# Density of states near the Fermi level and work function of films that contain antimony

For 7 films that contain antimony, the table reports density of states near the Fermi level and work function as obtained from calculations with WC. These calculations were carried out in GPAW. All calculations start from structures that had been relaxed with PBE.

```
crystal	crystal structure	film	DOS within 0.2 eV of the Fermi level (states/eV per atom)	work function (eV)
AlInSbAs(11-20)	R3m	7.9 Å	0.3	4.0
Rh3Ge2Sb(100)	–	9 Å, Sb at the surface	0.7	4.5
FeSb2(010)	Pnnm	6.5 Å	1.0	4.6
Fe2Sb3As(010)	–	13 Å, As at the surface	0.7	4.5
YSb(001)	rock salt	18.6 Å	0.1	4.2
InAu2Pd6Sb3(100)	–	8 Å, Au at the surface	0.6	5.0
Pd2BiSb(11-20)	P-6m2	10.5 Å	0.5	4.5
```

- At 5.0 eV, the work function of InAu2Pd6Sb3(100) is the largest in the set. At 4.0 eV, that of AlInSbAs(11-20) is the smallest.
- In most cases, a higher density of states near the Fermi level goes with a larger work function.
- Rh3Ge2Sb(100) runs against this tendency when compared with InAu2Pd6Sb3(100). Its density of states near the Fermi level is higher, with 0.7 states/eV per atom as opposed to 0.6 states/eV per atom. Its work function, however, is smaller, with 4.5 eV as opposed to 5.0 eV.